Computed volume per atom and band gap for a set of crystals of space group P-43m

Listed below are 16 crystals of space group P-43m together with their volume per atom and band gap. Each value comes from a calculation with PBE+D4 in CP2K.

| crystal | volume per atom (Å³) | band gap (eV) |
|---|---|---|
| Al3BN4 | 9.197 | 3.4 |
| Al3GaP4 | 20.251 | 1.7 |
| AlGa3P4 | 20.206 | 1.6 |
| Ga4AsP3 | 20.848 | 1.3 |
| Zn4S3O | 17.508 | 1.1 |
| Cd4SeS3 | 26.392 | 0.9 |
| B4Sb3P | 16.067 | 0.9 |
| Cd4Se3S | 28.117 | 0.6 |
| Al3GaSb4 | 29.135 | 0.5 |
| NaSrIn3P4 | 27.739 | 0.3 |
| AlGa3Sb4 | 28.939 | 0.3 |
| Zn4Se3O | 19.784 | 0.3 |
| Zn4Te3O | 23.612 | 0.0 |
| Hg4Te3Se | 34.154 | 0.0 |
| Hg4TeSe3 | 31.200 | 0.0 |
| BaNaIn3P4 | 29.230 | 0.0 |

- At the upper end of the volume per atom values is Hg4Te3Se, with 34.154 Å³. At the lower end is Al3BN4, with 9.197 Å³.
- In most cases, a larger band gap goes together with a smaller volume per atom.
- Compare Al3GaSb4 and Zn4Te3O: the band gap is larger for Al3GaSb4 (0.5 eV as opposed to 0.0 eV), yet the volume per atom of Al3GaSb4 is larger, at 29.135 Å³ against 23.612 Å³.
- A further exception appears for Cd4SeS3 and Zn4Se3O. Although the band gap of Cd4SeS3 (0.9 eV) is larger than that of Zn4Se3O (0.3 eV), the volume per atom of Cd4SeS3, 26.392 Å³, is larger than the 19.784 Å³ found for Zn4Se3O.
- The 3 crystals that contain tellurium have a mean volume per atom of 29.655 Å³. For the others, the mean is 22.570 Å³.
- The series Zn4S3O 17.508 Å³, Zn4Se3O 19.784 Å³, Zn4Te3O 23.612 Å³ replaces one element by the next one down its group. The volume per atom increases at every step.